### Minimum direct gap, density and mean nearest-neighbour distance of crystals of space group I-4, calculated values

Here are the calculated minimum direct gap, density and mean nearest-neighbour distance for 15 crystals of space group I-4, obtained with r2SCAN in VASP 6.6.1. For completeness: the mean atomic mass is derived from the formula alone.

```
crystal      mean atomic mass (u)  minimum direct gap (eV)  density (g/cm³)  mean nearest-neighbour distance (Å)
NaLaHfSnO6                   55.5                      4.8             7.07                               2.1474
LaHf2TaO8                    67.1                      4.5             9.08                               2.0058
KLaZrHfO6                    54.4                      4.4             6.59                               2.1843
Sr2WTeO8                     51.2                      3.7             5.75                               1.9406
ScBiO4                       53.0                      2.7             3.31                               1.9741
AlAsS4                       38.4                      2.2             2.64                               2.1947
Al2CuAuS4                    55.3                      1.7             4.71                               2.2967
LiCdAgSiSe4                  71.4                      1.7             4.79                               2.4097
Ag2HgI4                     132.0                      1.6             5.75                               2.8435
In2HgS4                      79.8                      1.6             5.06                               2.4934
NaAuRe2O8                    60.0                      1.5             7.20                               1.8721
LiGa2CuSe4                   65.7                      1.4             4.86                               2.4321
Ga2HgTe4                    121.5                      1.1             6.17                               2.6704
ZnAg2SiTe4                  102.5                      1.1             5.70                               2.6169
Ga2CuAgSe4                   78.3                      0.6             5.58                               2.4512
```

The density is highest for LaHf2TaO8 (9.08 g/cm³) and lowest for AlAsS4 (2.64 g/cm³). Across these crystals, the density says little about the mean atomic mass. The 3 crystals that contain hafnium have a mean density of 7.58 g/cm³. For the others the mean is 5.13 g/cm³.